For 12 crystals that contain lutetium, we calculated the formation energy and minimum direct gap with PBEsol, using VASP. The results are collected in the table below. We include the mean atomic mass for reference. It is obtained from the formula, not computed.

```
crystal       structure  formation energy (eV/atom)  mean atomic mass (u)  minimum direct gap (eV)
LaLuScAlO6           R3                     -3.3450                    48                    3.781
KLuTe2             R-3m                     -1.3103                   117                    2.127
LuYO3               R3c                     -3.7184                    62                    4.535
Lu2YScO6            R32                     -3.5311                    58                    3.487
KLuMgH6            P3m1                     -0.2546                    27                    2.185
La3Lu3Ga2O10       Fmm2                     -2.9162                    69                    0.823
K2LuAuI6          Fm-3m                     -1.1910                   121                    1.267
LuScTa2O8            Cm                     -3.2260                    59                    3.730
LuInO3              R-3                     -2.6129                    68                    2.684
RbLuS2             R-3m                     -1.8543                    81                    2.915
LiLu4AlSe8        F-43m                     -1.5772                    98                    0.597
KLuZnH6            P3m1                     -0.1744                    32                    1.381
```

The formation energy is highest for KLuZnH6 (-0.1744 eV/atom) and lowest for LuYO3 (-3.7184 eV/atom). The formation energy and the minimum direct gap largely run against each other here: a higher formation energy usually comes with a smaller minimum direct gap. Compare KLuMgH6 and La3Lu3Ga2O10. KLuMgH6 has the higher formation energy, -0.2546 eV/atom against -2.9162 eV/atom, yet the minimum direct gap of KLuMgH6, at 2.185 eV, is larger than the 0.823 eV of La3Lu3Ga2O10. Of the crystals listed, 6 contain oxygen. Their formation energy averages -3.2249 eV/atom, against -1.0603 eV/atom for the remaining ones.